Calculated work function and density of states near the Fermi level for films with (001) faces

The work function and density of states near the Fermi level given below for 7 films with (001) faces come from calculations with WC in GPAW. Each structure was first relaxed with PBEsol, and these calculations started from the result.

<table>
<tr><th>crystal</th><th>crystal structure</th><th>film</th><th>work function (eV)</th><th>DOS within 0.2 eV of the Fermi level (states/eV per atom)</th></tr>
<tr><td>LiTiO2(001)</td><td>–</td><td>8 Å, Ti at the surface</td><td>2.50</td><td>0.232</td></tr>
<tr><td>Sn9As2(001)</td><td>–</td><td>9 Å, As at the surface</td><td>4.32</td><td>0.632</td></tr>
<tr><td>Cu3Pd(001)</td><td>–</td><td>14 Å, Pd at the surface</td><td>5.25</td><td>0.460</td></tr>
<tr><td>TiSiGe(001)</td><td>C2/c</td><td>10.8 Å</td><td>4.00</td><td>0.652</td></tr>
<tr><td>Si2Sn9(001)</td><td>–</td><td>9 Å, Si at the surface</td><td>4.12</td><td>0.476</td></tr>
<tr><td>Ta2NbSi6(001)</td><td>C222</td><td>6.6 Å</td><td>4.24</td><td>0.822</td></tr>
<tr><td>Co(001)</td><td>fcc</td><td>5.2 Å</td><td>3.88</td><td>1.452</td></tr>
</table>

The work function does not follow the density of states near the Fermi level in any evident way here. Co(001) stands out with the highest density of states near the Fermi level, 1.452 states/eV per atom, whereas the lowest value, 0.232 states/eV per atom, is found for LiTiO2(001).